### Crystals of space group P-4m2 that contain tellurium: band gaps

This table holds calculated band gaps for 6 crystals of space group P-4m2 that contain tellurium. The method was WC, and the program FLEUR. Before these calculations, the structures were relaxed with PBE, which is not the method used here. Mean atomic masses follow from the formulas alone and are not part of the computed results.

```
crystal	band gap (eV)	mean atomic mass (u)
Mg4Te3S	1.97	64.01
Zn2TeSe	0.72	84.33
MgZnTe2	1.36	86.22
MgCdTe2	1.25	97.98
Cd2TeSe	0.26	107.85
ZnCdTe2	0.63	108.25
```

In general, the band gap is smaller where the mean atomic mass is higher. One departure from this concerns MgZnTe2 and Zn2TeSe. Although the mean atomic mass of MgZnTe2 is higher, at 86.22 u against 84.33 u, its band gap is larger, at 1.36 eV against 0.72 eV. A mean band gap of 1.53 eV is found for the 3 crystals that contain magnesium, and one of 0.54 eV for the others.